We calculated the band gap, mean nearest-neighbour distance, density of states near the Fermi level and formation energy for 10 crystals of four elements with r2SCAN in the unnamed code, and the results are listed below.

| crystal | structure | band gap (eV) | mean nearest-neighbour distance (Å) | DOS within 0.2 eV of the Fermi level (states/eV per atom) | formation energy (eV/atom) |
|---|---|---|---|---|---|
| V2Ge2SnC | I-4m2 | 0.00 | 2.25 | 0.603 | 0.2758 |
| PtSiSnC | P3m1 | 0.00 | 2.14 | 0.396 | 0.0921 |
| Zr2Nb2ReW | C2/m | 0.00 | 2.84 | 0.579 | -0.1997 |
| TiMoSi2Ge2 | F222 | 0.00 | 2.54 | 0.387 | -0.3225 |
| CoNi3Si2Ge2 | Pm | 0.00 | 2.29 | 0.269 | -0.3422 |
| Ti2Pd3WGe3 | Amm2 | 0.00 | 2.54 | 0.680 | -0.4336 |
| ZrTaMoSi6 | P2 | 0.00 | 2.56 | 0.273 | -0.4458 |
| HfTaV2Ge2 | P4mm | 0.00 | 2.61 | 0.357 | -0.5685 |
| Sr2MgReSe6 | Fm-3m | 0.00 | 2.70 | 0.759 | -0.9526 |
| Ba2SrRuO6 | R-3 | 0.00 | 2.13 | 0.540 | -2.3478 |

Knowing the formation energy of a crystal here does not tell you much about its mean nearest-neighbour distance. The mean nearest-neighbour distance runs from 2.13 Å for Ba2SrRuO6 up to 2.84 Å for Zr2Nb2ReW.